Calculated effective hole mass, effective electron mass, minimum direct gap and volume per atom of crystals of space group P-4m2

The table below lists the effective hole mass, effective electron mass, minimum direct gap and volume per atom of 7 crystals of space group P-4m2, all calculated with PBEsol in VASP.

| crystal | hole mass (mₑ) | electron mass (mₑ) | minimum direct gap (eV) | volume per atom (Å³) |
|---|---|---|---|---|
| CsZrCuN2 | 1.408 | 0.3 | 1.069 | 19.37 |
| RbTiCuN2 | 1.379 | 0.4 | 1.212 | 16.37 |
| CsNaMgSe2 | 1.236 | 0.2 | 1.619 | 31.83 |
| MgZn2Te3 | 0.281 | 0.1 | 1.466 | 29.67 |
| Al3AuAs2Se2 | 0.197 | 0.1 | 0.445 | 23.45 |
| Cs2Pb2I3Cl3 | 0.160 | 0.3 | 1.450 | 42.50 |
| Cs2Sn2Br3Cl3 | 0.039 | 0.1 | 0.352 | 35.87 |

The largest volume per atom in the table belongs to Cs2Pb2I3Cl3, at 42.50 Å³, and the smallest to RbTiCuN2, at 16.37 Å³. The volume per atom and the effective hole mass tend to move in opposite directions: a larger volume per atom mostly goes with a smaller effective hole mass. The trend does not hold for CsNaMgSe2 and Al3AuAs2Se2. Although the volume per atom of CsNaMgSe2 is larger (31.83 Å³ against 23.45 Å³), its effective hole mass of 1.236 mₑ is larger than the 0.197 mₑ of Al3AuAs2Se2. Averaged over the 4 crystals that contain caesium, the volume per atom is 32.39 Å³. For the remaining crystals it is 23.16 Å³.